## Change in volume per atom and distance to the site's neighbours in a set of point defects in crystals that contain silicon

We used UPET with PET-OMat-S to calculate the change in volume per atom and distance to the site's neighbours of 14 point defects in crystals that contain silicon. The table shows what came out.

```
crystal    crystal structure                                                             defect  change in volume (%)  mean distance to neighbours (Å)
ZnSiN2                Pna2_1                                          B-doped, cell of 32 atoms                  -2.4                           1.6217
Al2SiO5                 Pnma                                         Ge-doped, cell of 32 atoms                   1.5                           1.7545
Si2GeN4               P2_1/m                                          V-doped, cell of 28 atoms                   2.1                           1.8552
LiSi2N3               Cmc2_1                                         Sb-doped, cell of 36 atoms                   3.3                           1.9829
TaSiC2                  P3m1                                         Al-doped, cell of 36 atoms                   1.1                           2.0596
HfSiO4              I4_1/amd                                         Sn-doped, cell of 36 atoms                   0.1                           2.2173
WSiC2                 P6_3mc                                                           12.5% Bi                   4.2                           2.2651
TiWSi2                 P-6m2                                         Mn-doped, cell of 36 atoms                  -1.0                           2.4589
Si11Ge                    Cm                                         Mg-doped, cell of 36 atoms                   1.8                           2.5631
Si5Ge3Sn2                R3m                                                           16.7% As                   0.4                           2.6339
WMoSi2Ge2               P4mm                                                             25% Ga                   0.0                           2.6918
LaAu2Si2              I4/mmm  In-doped, −1% biaxial strain in the (001) plane, cell of 25 atoms                   1.7                           2.7087
WMoSi3Ge                P4mm                                         In-doped, cell of 24 atoms                   2.1                           2.7586
HfTaSi                  Amm2                                                              25% Y                   3.2                           2.9678
```

We looked for a link between the change in volume per atom and the distance to the site's neighbours, but in this table there is no clear one. WSiC2 with 12.5% Bi comes out with the largest change in volume per atom in the table, 4.2 %, while B-doped ZnSiN2 has the smallest, -2.4 %.